Maximum atomic spin moment, band gap on the k-point mesh and formation energy of crystals that contain iron

The table gives the maximum atomic spin moment, band gap on the k-point mesh and formation energy calculated for 19 crystals that contain iron. The calculations were performed with VASP at the PBE+U level. Zero stands for any gap under 0.1 eV. The mean atomic mass was obtained from the formula and not from the calculations.

```
crystal,max. spin moment of an atom (μB),gap on the k-point mesh (eV),mean atomic mass (u),formation energy (eV/atom)
Mn3FeSiO7 (P6_3),4.5,0.0,30.1,-2.196
EuGa6Fe2Pt4 (Immm),6.7,0.0,112.5,-0.492
GdFe6SiGe5 (Cmcm),7.0,0.0,68.0,-0.286
Li3FeNi4O8 (C2/m),4.2,0.0,27.5,-1.550
Na11Fe2Ag3O9 (P3),4.2,1.2,33.3,-1.298
Fe7BiO12 (Cm),4.3,1.4,39.6,-1.600
MnFeAs2O7 (C2),4.6,1.6,33.9,-1.800
MnGaFeO4 (Imma),4.5,1.6,34.9,-2.023
Li2Fe2O3 (P4_32_12),3.7,1.6,24.8,-1.724
NaTi2FeF11 (C2/m),3.8,1.7,25.6,-3.413
LiFeRhF6 (P4_2nm),3.8,1.8,31.1,-2.438
FeCo2F9 (P1),4.4,2.2,28.7,-2.359
Y3Fe5GeO14 (P3),4.2,2.4,36.6,-2.481
Rb2TlFeF6 (Fm-3m),4.4,3.0,54.5,-2.725
Mg2FeOF4 (Cmcm),3.8,3.1,24.6,-3.188
Rb3MnFe2F9 (P4/mmm),4.7,3.2,39.6,-2.871
Rb2Fe2Sb2O7 (P-3m1),4.2,3.4,49.1,-1.842
NaFeF3 (Cmcm),3.8,3.4,27.2,-2.748
CsRb2FeF5 (P4/mbm),3.8,3.9,50.5,-2.797
```

In most cases, the band gap on the k-point mesh is smaller where the formation energy is higher. Contrary to this tendency, Rb2Fe2Sb2O7 has a higher formation energy than NaTi2FeF11 (-1.842 eV/atom against -3.413 eV/atom), while its band gap on the k-point mesh is larger (3.4 eV against 1.7 eV). A further exception is found for Li2Fe2O3 and Mn3FeSiO7. Although the formation energy of Li2Fe2O3 is higher (-1.724 eV/atom against -2.196 eV/atom), its band gap on the k-point mesh is larger (1.6 eV against 0.0 eV). Averaged over the 4 crystals that contain rubidium, the band gap on the k-point mesh is 3.4 eV. For the rest of the table, the average is 1.5 eV. The synthesizability of these crystals cannot be inferred from calculations of this kind, and a number of them exist only on paper.